Below you'll find mean nearest-neighbour distance, electron affinity, minimum direct gap and surface energy for 6 films with (110) faces. These are calculated values. I used VASP with PBEsol.

<table>
<tr><th>crystal</th><th>crystal structure</th><th>film</th><th>mean nearest-neighbour distance (Å)</th><th>electron affinity (eV)</th><th>minimum direct gap (eV)</th><th>surface energy (J/m²)</th></tr>
<tr><td>InAgSe2(110)</td><td>I-42d</td><td>8.6 Å</td><td>2.55</td><td>4.6</td><td>1.06</td><td>0.33</td></tr>
<tr><td>Li3ICl2(110)</td><td>I4/mmm</td><td>8.2 Å</td><td>2.51</td><td>1.5</td><td>4.97</td><td>0.05</td></tr>
<tr><td>GaAgSe2(110)</td><td>I-42d</td><td>8.4 Å</td><td>2.42</td><td>4.3</td><td>1.43</td><td>0.33</td></tr>
<tr><td>Li2S(110)</td><td>antifluorite</td><td>16.0 Å</td><td>2.42</td><td>2.0</td><td>3.38</td><td>0.57</td></tr>
<tr><td>BeTe(110)</td><td>zinc blende</td><td>7.9 Å</td><td>2.39</td><td>3.6</td><td>2.27</td><td>0.52</td></tr>
<tr><td>MgWO4(110)</td><td>I4_1/amd</td><td>4.8 Å</td><td>1.85</td><td>3.8</td><td>3.57</td><td>0.57</td></tr>
</table>

Mean nearest-neighbour distance and surface energy tend to go opposite ways. Where the mean nearest-neighbour distance is larger, the surface energy is usually lower. The trend breaks for Li2S(110) and BeTe(110). Their mean nearest-neighbour distances are 2.42 Å and 2.39 Å, their surface energies 0.57 J/m² and 0.52 J/m². So Li2S(110) has the larger mean nearest-neighbour distance but a higher surface energy. The mean nearest-neighbour distance ranges from 1.85 Å for MgWO4(110) to 2.55 Å for InAgSe2(110).